# Computed minimum direct gap, electron affinity and ionisation energy of films with (11-20) faces

Calculations with PBE0 in the unnamed plane-wave code supply the minimum direct gap, electron affinity and ionisation energy of 14 films with (11-20) faces, and the table collects the results. It should be kept in mind that the geometries come from a prior relaxation with PBE.

| crystal | crystal structure | film | minimum direct gap (eV) | electron affinity (eV) | ionisation energy (eV) |
|---|---|---|---|---|---|
| Zn2Cd2Te3Se(11-20) | R3m | 11.1 Å | 2.7 | 3.5 | 6.18 |
| Sc2SeC(11-20) | R3m | 9.5 Å | 2.2 | 2.3 | 4.45 |
| Si5Sn(11-20) | P3m1 | 6.0 Å, H-capped | 2.8 | 2.8 | 5.61 |
| Ga2InAs2P(11-20) | P3m1 | 4.1 Å | 3.2 | 3.1 | 6.09 |
| In2CS(11-20) | R3m | 9.6 Å | 1.5 | 3.9 | 5.40 |
| Ga4SbAsP2(11-20) | R3m | 10.2 Å | 2.1 | 3.6 | 5.54 |
| MgTiO3(11-20) | R-3 | 10.2 Å | 5.3 | 3.0 | 8.28 |
| Ga3InSb4(11-20) | R3m | 11.2 Å | 1.6 | 3.6 | 5.18 |
| Al2Ga2SbAs3(11-20) | R3m | 10.4 Å | 2.2 | 3.8 | 5.62 |
| In4P3N(11-20) | R3m | 10.2 Å | 1.8 | 4.2 | 5.93 |
| KYF4(11-20) | R-3m | 6.0 Å | 8.9 | 1.2 | 10.16 |
| Cd3Hg2SeS4(11-20) | R3m | 8.5 Å | 2.6 | 4.1 | 6.71 |
| Ga5As2P3(11-20) | R3m | 7.9 Å | 3.0 | 3.5 | 5.97 |
| MgAlInO4(11-20) | R3m | 5.0 Å | 3.8 | 3.1 | 6.96 |

The two ends of the table in electron affinity are In4P3N(11-20), with 4.2 eV, and KYF4(11-20), with 1.2 eV, the former having the largest electron affinity and the latter the smallest electron affinity. Crystals with a larger electron affinity tend to have a smaller minimum direct gap, although this is a tendency rather than a strict rule. Ga5As2P3(11-20) and Sc2SeC(11-20) run against this tendency. Ga5As2P3(11-20) has the larger electron affinity (3.5 eV against 2.3 eV), while its minimum direct gap of 3.0 eV is larger than the 2.2 eV of Sc2SeC(11-20).